Computed electron affinity, minimum direct gap and mean nearest-neighbour distance of selected films with (110) faces

For 12 films with (110) faces, the electron affinity, minimum direct gap and mean nearest-neighbour distance were calculated with r2SCAN, using the unnamed plane-wave code, and are listed in the table.

| crystal | crystal structure | film | electron affinity (eV) | minimum direct gap (eV) | mean nearest-neighbour distance (Å) |
|---|---|---|---|---|---|
| BeO(110) | P4_2/mnm | 8.2 Å | 1.4 | 6.03 | 1.57 |
| YPO4(110) | I4_1/amd | 12.2 Å | 2.2 | 5.51 | 1.67 |
| ThSiO4(110) | – | 13 Å, O at the surface | 2.5 | 4.82 | 1.75 |
| GaN(110) | zinc blende | 6.4 Å | 4.0 | 2.11 | 1.88 |
| TiO2(110) | rutile | 9.7 Å | 6.0 | 1.75 | 1.88 |
| NbBiO4(110) | Cmc2_1 | 7.6 Å | 4.1 | 3.14 | 1.97 |
| Sr2SnO4(110) | Cmce | 5.2 Å | 1.9 | 2.73 | 2.12 |
| CdGeAs2(110) | – | 8 Å, As at the surface | 4.4 | 1.02 | 2.46 |
| Ga2SbAs(110) | – | 9 Å, As at the surface | 4.0 | 1.01 | 2.52 |
| SnSeS(110) | Imma | 8.0 Å | 5.1 | 1.00 | 2.56 |
| CuI(110) | zinc blende | 14.8 Å | 2.9 | 1.93 | 2.57 |
| KCl(110) | rock salt | 15.8 Å | 0.9 | 5.16 | 3.10 |

The minimum direct gap ranges from 1.00 eV for SnSeS(110) to 6.03 eV for BeO(110). As a rule, the minimum direct gap is smaller where the electron affinity is larger, though the trend is not strict. For NbBiO4(110) and CuI(110), the relation is reversed. The electron affinity of NbBiO4(110) is larger (4.1 eV against 2.9 eV), but its minimum direct gap is larger (3.14 eV against 1.93 eV). The mean minimum direct gap is 4.00 eV among the 6 crystals that contain oxygen and 2.04 eV among those that do not.